I run SevenNet-0 calculations in SevenNet for 15 crystals that contain bismuth, and the table shows the resulting elastic constant C44 and elastic constant C12.

```
crystal        structure  C44 (GPa)  C12 (GPa)
Li4TaNb2BiO12         R3      58.38       52.8
YBiO3              P-3m1      44.78      129.3
Ti2AlBiO6             R3      41.32      123.9
ScTiAlBiO6            R3      40.60      109.0
Fe2RuBiO6             R3      39.93      104.9
CuBiO3              R-3c      39.59      108.3
Mn2BiSb            P-6m2      35.14       40.5
TiFe2BiO6             R3      30.08      106.5
TlBiTe2             R-3m      17.21       15.5
GdPtBi          P4_2/mmc      17.04       88.8
GaIn2BiS6             R3      14.02       65.9
Ag2BiSb            P-6m2       9.15       89.0
Sr4BiSb             I4mm       8.81       17.6
Ba4BiSb             I4mm       8.69       13.1
Mg3Bi2             Pn-3m       5.34       19.8
```

Of all the crystals here, YBiO3 comes out with the highest elastic constant C12 (129.3 GPa), while Ba4BiSb has the lowest (13.1 GPa). The elastic constant C44 and the elastic constant C12 mostly go together. A higher elastic constant C44 usually comes with a higher elastic constant C12. Li4TaNb2BiO12 and CuBiO3 go against this: Li4TaNb2BiO12 has the higher elastic constant C44 (58.38 GPa against 39.59 GPa), yet its elastic constant C12 is lower, 52.8 GPa against 108.3 GPa.